For 8 films with (110) faces that contain indium I computed mean nearest-neighbour distance, surface energy and work function at the PBE level in VASP 6.6.1. The table gives the values.

| crystal | crystal structure | film | mean nearest-neighbour distance (Å) | surface energy (J/m²) | work function (eV) |
|---|---|---|---|---|---|
| In(110) | I4/mmm | 17.1 Å | 3.3086 | 0.345 | 3.8 |
| Li3In(110) | Fm-3m | 9.4 Å | 2.8276 | 0.637 | 3.6 |
| Al4In(110) | I4/mmm | 8.5 Å | 2.9088 | 0.646 | 4.1 |
| GaInPt(110) | half-Heusler | 11.1 Å | 2.6688 | 0.791 | 4.3 |
| YInN2(110) | P4/mmm | 7.2 Å | 2.3495 | 0.802 | 3.7 |
| InAuPdPt(110) | Pmm2 | 4.8 Å | 2.8106 | 0.877 | 4.8 |
| AlInPt(110) | half-Heusler | 8.8 Å | 2.5980 | 0.894 | 4.3 |
| ScInCu2(110) | Heusler | 9.1 Å | 2.7529 | 1.271 | 4.0 |

On the whole, a larger mean nearest-neighbour distance goes with a lower surface energy in this table. This does not hold for ScInCu2(110) and YInN2(110). Although ScInCu2(110) has the larger mean nearest-neighbour distance (2.7529 Å against 2.3495 Å), its surface energy of 1.271 J/m² is higher than that of YInN2(110), 0.802 J/m². The largest value of mean nearest-neighbour distance in this set, 3.3086 Å, is that of In(110). The smallest, 2.3495 Å, is that of YInN2(110).